This table holds calculated density, volume per atom and minimum optical phonon frequency for 8 crystals that contain tin. The method was PET-MAD-S 1.6, and the program was UPET.

| crystal | structure | density (g/cm³) | volume per atom (Å³) | min. optical phonon at Γ (cm⁻¹) |
|---|---|---|---|---|
| Ge2Sn2Te3S | Cm | 5.787 | 28.61 | 44 |
| Pt2SiSn | Pmc2_1 | 12.517 | 17.81 | 12 |
| K2SnI4BrCl | I4mm | 3.948 | 38.31 | -33 |
| Si3Ge4Sn3 | R3m | 4.765 | 25.47 | 35 |
| Ru4GeSn3 | R3 | 10.428 | 16.58 | 83 |
| GeSn4Te4Se | I4mm | 6.146 | 30.71 | -92 |
| GeSnN2 | I-42d | 6.315 | 14.42 | -250 |
| Au2SnS3 | Imm2 | 7.112 | 23.69 | 31 |

Ru4GeSn3 has the highest minimum optical phonon frequency in the table, 83 cm⁻¹. The lowest belongs to GeSnN2, with -250 cm⁻¹. Minimum optical phonon frequency and density show no clear relation in this table.

Phonon frequencies below zero in the table are imaginary ones. Their presence means the structure does not hold in this form.